# Calculated formation energy, transverse speed of sound and Young's modulus of crystals that contain germanium

The table below lists the formation energy, transverse speed of sound and Young's modulus of 13 crystals that contain germanium. All values were calculated with PET-OMAD-S in UPET.

| crystal | formation energy (eV/atom) | transverse speed of sound (km/s) | Young's modulus (GPa) |
|---|---|---|---|
| Si3GeC4 (P-43m) | -0.1034 | 6.4 | 390.1 |
| Mg4Si2GeSnN8 (P1) | -0.9246 | 4.6 | 212.7 |
| Si4GeSn (I-4m2) | 0.0803 | 3.2 | 95.6 |
| Si6Ge5Sn (Cm) | 0.0397 | 3.1 | 101.0 |
| Zr4Ag4Si5Ge3 (I-42m) | -0.4617 | 3.1 | 172.1 |
| Ru2SiGe (P2_1) | -0.5083 | 3.0 | 220.2 |
| Cd2SiGeP4 (I-4) | -0.1523 | 2.9 | 92.5 |
| Zn2Cu4SiGeS8 (C2) | -0.5466 | 2.8 | 92.1 |
| Sr3Ga3Si2GeH3 (R3) | -0.4919 | 2.8 | 88.5 |
| ZrSi5Ge5C (Cm) | 0.0495 | 2.8 | 85.2 |
| MgGeTeSe (P4/mmm) | -0.5899 | 2.5 | 86.4 |
| PdSiGe (P31m) | -0.2035 | 2.3 | 101.9 |
| GeSn2Te2Se (P3m1) | -0.2657 | 1.8 | 53.1 |

Si3GeC4 has the highest transverse speed of sound in the table (6.4 km/s), and GeSn2Te2Se the lowest (1.8 km/s). Crystals with a higher transverse speed of sound mostly have a higher Young's modulus as well, though this is a tendency and not a strict rule. Compare Si4GeSn with Ru2SiGe. Although Si4GeSn has the higher transverse speed of sound (3.2 km/s versus 3.0 km/s), its Young's modulus of 95.6 GPa is lower than the 220.2 GPa of Ru2SiGe. The same kind of deviation appears when Cd2SiGeP4 is compared with PdSiGe. The transverse speed of sound is higher for Cd2SiGeP4 than for PdSiGe, at 2.9 km/s and 2.3 km/s respectively, whereas the Young's modulus is lower for Cd2SiGeP4 than for PdSiGe, at 92.5 GPa against 101.9 GPa.